Here we give the net spin moments per atom for 11 crystals of four elements. These are calculated values, obtained with revPBE in GPAW 26.7.0. The structures were not relaxed with the method used for these calculations. They come from an earlier relaxation with PBEsol. The mean atomic mass depends only on the formula, so it is not a result of the calculations.

\begin{tabular}{lrrr}
\hline
crystal & structure & mean atomic mass (u) & net moment per atom (μB) \\
\hline
MnIn2PbTe4 & I-42m & 125 & 0.000 \\
TiFe2PbO6 & R3 & 46 & 0.000 \\
MnIn2SnTe4 & I-42m & 114 & 0.000 \\
Al4NiPdO8 & F-43m & 29 & 0.009 \\
MnFeP2O6 & R3m & 27 & 0.100 \\
La3Al2FeO9 & P4/mmm & 45 & 0.153 \\
MnAg2SnS4 & I-42m & 65 & 0.620 \\
Mg2Mn3AlTe8 & R-3m & 90 & 0.831 \\
Fe2CoNiB2 & Cm & 42 & 0.880 \\
FeGeSeS & Pmc2\_1 & 60 & 0.905 \\
Mn2HgTe2Se & P3m1 & 107 & 1.663 \\
\hline
\end{tabular}

Mean net spin moment per atom: 0.066 μB for the 4 crystals that contain oxygen, 0.700 μB for all others. Set against the net spin moment per atom, the mean atomic mass of these crystals shows no evident trend.

Some of the crystals considered here exist only on paper, and calculations like these do not show which of them can be made.